Calculated values of the lattice parameter c, lattice parameter b and volume per atom are reported here for 6 crystals of space group Pmc2_1 that contain phosphorus. All calculations used PBEsol as implemented in the unnamed code.

| crystal | c (Å) | b (Å) | volume per atom (Å³) |
|---|---|---|---|
| GaInAsP | 6.67 | 7.0528 | 23.9 |
| AlInP2 | 6.57 | 6.9227 | 22.7 |
| GaAlP2 | 6.33 | 6.6609 | 20.3 |
| In2PN | 6.27 | 6.6463 | 19.9 |
| ScMnNi2P2 | 6.08 | 6.8515 | 12.4 |
| GaBP2 | 5.80 | 6.1562 | 15.4 |

The lattice parameter c ranges from 5.80 Å for GaBP2 to 6.67 Å for GaInAsP. Crystals with a larger lattice parameter c tend to have a larger volume per atom as well. The tendency does not hold for ScMnNi2P2 compared with GaBP2. Although the lattice parameter c of ScMnNi2P2 is larger, 6.08 Å as opposed to 5.80 Å, its volume per atom of 12.4 Å³ is smaller than the 15.4 Å³ of GaBP2. Of the crystals listed, 3 contain indium. Their mean lattice parameter c is 6.50 Å, while that of the others is 6.07 Å.